The following 7 elemental crystals were calculated with BP86 in ABACUS 3.10.1, and the table reports their volume per atom and density.

| crystal | volume per atom (Å³) | density (g/cm³) |
|---|---|---|
| Ge (diamond) | 24.1 | 5.01 |
| Nb (bcc) | 18.1 | 8.52 |
| Ag (fcc) | 17.8 | 10.09 |
| Bi (bcc) | 32.5 | 10.68 |
| Pd (fcc) | 15.3 | 11.53 |
| W (bcc) | 16.2 | 18.86 |
| Ir (fcc) | 14.6 | 21.85 |

A larger volume per atom usually goes with a lower density in this table. A case that does not fit is the comparison of Bi (volume per atom 32.5 Å³, density 10.68 g/cm³) with Nb (volume per atom 18.1 Å³, density 8.52 g/cm³), where the larger volume per atom is accompanied by a higher density. Density is mean atomic mass over volume per atom. For Bi, the mean atomic mass of 208.98 u exceeds the 92.91 u of Nb by enough to make Bi the denser of the two, even though each of its atoms occupies more volume. The volumes per atom range from 14.6 Å³ for Ir to 32.5 Å³ for Bi. For the 3 entries that have the fcc structure, the volume per atom averages 15.9 Å³. The corresponding mean for the other entries is 22.7 Å³.